### Calculated density and band gap for crystals that contain nitrogen

The following table gives the density and band gap for 7 crystals that contain nitrogen. The values are results of PBE calculations run in SIESTA 5.4.2.

<table>
<tr><th>crystal</th><th>structure</th><th>density (g/cm³)</th><th>band gap (eV)</th></tr>
<tr><td>HfTiNbN3</td><td>I4mm</td><td>9.15</td><td>0.00</td></tr>
<tr><td>HfMo5N6</td><td>P-6m2</td><td>9.80</td><td>0.00</td></tr>
<tr><td>ZnCd2N2</td><td>I4/mmm</td><td>6.98</td><td>0.00</td></tr>
<tr><td>Ba2ZnN2</td><td>I4/mmm</td><td>5.33</td><td>0.53</td></tr>
<tr><td>B5P3N2</td><td>Imm2</td><td>3.10</td><td>0.65</td></tr>
<tr><td>CaZn2N2</td><td>P-3m1</td><td>5.24</td><td>0.77</td></tr>
<tr><td>Al2GaIn2N5</td><td>C2</td><td>5.44</td><td>1.41</td></tr>
</table>

As a rule, though not without exceptions, a higher density is accompanied by a smaller band gap. The trend does not hold for all pairs. The density of Al2GaIn2N5 is higher than that of B5P3N2 (5.44 g/cm³ against 3.10 g/cm³), but its band gap is larger (1.41 eV against 0.65 eV).